Results table: minimum optical phonon frequency and mean nearest-neighbour distance of crystals that contain germanium

The table below lists the minimum optical phonon frequency and mean nearest-neighbour distance of 11 crystals that contain germanium, calculated with Tersoff in LAMMPS.

| crystal | min. optical phonon at Γ (cm⁻¹) | mean nearest-neighbour distance (Å) |
|---|---|---|
| Si5Ge3 (Cmm2) | 172 | 2.374 |
| Si5Ge (I-4m2) | 167 | 2.362 |
| Si2Ge (Imma) | 160 | 2.370 |
| SiGe7 (P-43m) | 157 | 2.425 |
| Si9Ge (Cm) | 145 | 2.356 |
| SiGe (Pmna) | 119 | 2.382 |
| SiGe7 (Pmm2) | 110 | 2.424 |
| Si5Ge7 (Cm) | 104 | 2.394 |
| SiGe7 (P-4m2) | 100 | 2.432 |
| SiGe9 (I-4m2) | 82 | 2.436 |
| SiGe5 (P-3m1) | 54 | 2.423 |

The highest minimum optical phonon frequency in the table belongs to Si5Ge3 (172 cm⁻¹), the lowest to SiGe5 (54 cm⁻¹). Crystals with a larger mean nearest-neighbour distance mostly have a lower minimum optical phonon frequency, though not in every case. One exception: Si5Ge3 has the larger mean nearest-neighbour distance (2.374 Å against 2.356 Å for Si9Ge), yet its minimum optical phonon frequency (172 cm⁻¹) is higher than that of Si9Ge (145 cm⁻¹). The same break in the pattern appears for SiGe7 (P-43m) and Si5Ge7. SiGe7 (P-43m)'s mean nearest-neighbour distance is larger, at 2.425 Å against 2.394 Å, whereas SiGe7 (P-43m)'s minimum optical phonon frequency is higher, at 157 cm⁻¹ against 104 cm⁻¹. Close in mean nearest-neighbour distance (2.424 Å vs. 2.423 Å), SiGe7 (Pmm2) and SiGe5 still differ clearly in minimum optical phonon frequency: 110 cm⁻¹ against 54 cm⁻¹.